# Crystals of two elements: elastic constant C11 and volume per atom

Below are PBEsol results for 11 crystals of two elements. The calculations were run in VASP 6.6.1 and give the elastic constant C11 and volume per atom of each crystal.

| crystal | structure | C11 (GPa) | volume per atom (Å³) |
|---|---|---|---|
| Co2Mo | P6_3/mmc | 516.8 | 11.53 |
| MoN | wurtzite | 320.2 | 11.56 |
| VZn3 | Cu3Au type | 201.1 | 13.35 |
| MnO | rock salt | 135.4 | 10.23 |
| CuSe2 | Pa-3 | 115.4 | 18.45 |
| AgHg | CsCl type | 91.7 | 18.84 |
| GdZn | CsCl type | 81.7 | 22.12 |
| SiSn | P-3m1 | 71.5 | 26.46 |
| BaS3 | P-42_1m | 66.8 | 24.01 |
| Li3Cd | Fm-3m | 27.7 | 17.69 |
| RbN3 | R-3m | 19.6 | 23.08 |

Volume per atom and elastic constant C11 tend to move in opposite directions. Where the volume per atom is larger, the elastic constant C11 is usually lower. GdZn and Li3Cd run against this trend. GdZn has the larger volume per atom (22.12 Å³ against 17.69 Å³). Yet its elastic constant C11 is higher, at 81.7 GPa against 27.7 GPa. Of all crystals listed, Co2Mo has the highest elastic constant C11 (516.8 GPa). RbN3 has the lowest elastic constant C11 (19.6 GPa).